Longitudinal speed of sound, minimum direct gap and Grüneisen parameter, calculated for crystals that contain thallium

Using PBEsol in VASP 6.6.1, the longitudinal speed of sound, minimum direct gap and Grüneisen parameter were calculated for 10 crystals that contain thallium, and the results are tabulated below.

| crystal | longitudinal speed of sound (km/s) | minimum direct gap (eV) | Grüneisen parameter at 300 K |
|---|---|---|---|
| TlAgSe (Pnma) | 2.80 | 0.56 | 2.290 |
| TlBr (rock salt) | 2.14 | 1.84 | 1.933 |
| TlBiS2 (R-3m) | 3.26 | 0.17 | 1.804 |
| TlBiTe2 (R-3m) | 2.77 | 0.22 | 1.644 |
| YTlSe2 (R-3m) | 3.44 | 1.74 | 1.622 |
| LuTlSe2 (R-3m) | 3.17 | 1.61 | 1.599 |
| YTlTe2 (R-3m) | 3.06 | 1.11 | 1.561 |
| LuTlTe2 (R-3m) | 2.86 | 1.25 | 1.536 |
| TlAgS (Pnma) | 2.38 | 0.29 | 0.870 |
| LiTlSe2 (I-42d) | 2.82 | 0.85 | 0.483 |

No clear link between the minimum direct gap and the longitudinal speed of sound appears in these data.